# Crystals of space group Imm2: band gap and volume per atom

The table lists the band gap and volume per atom of 10 crystals of space group Imm2, calculated with WC in SIESTA 5.4.2.

```
crystal	band gap (eV)	volume per atom (Å³)
TaNbP2	0.00	15.631
HfTiW2Mo2	0.00	17.357
Si2Ge2SnC	0.00	19.429
Ga5As3P2	0.85	22.083
Al5As3P2	1.33	22.227
Ga3SbAsP	0.20	24.115
AlIn2SbP2	0.31	26.888
Al5Sb4P	0.71	27.499
In5As3P2	0.00	27.560
In5Sb2As3	0.00	31.011
```

- The band gap falls step by step along Al5As3P2 1.33 eV, Ga5As3P2 0.85 eV, In5As3P2 0.00 eV, where one element is replaced by the next in its group.
- Sorting by volume per atom gives no clear order in the band gap.
- Of the crystals, 3 contain aluminium. Their mean band gap is 0.78 eV, against 0.15 eV for the others.

With WC, calculated band gaps tend to fall below measured values.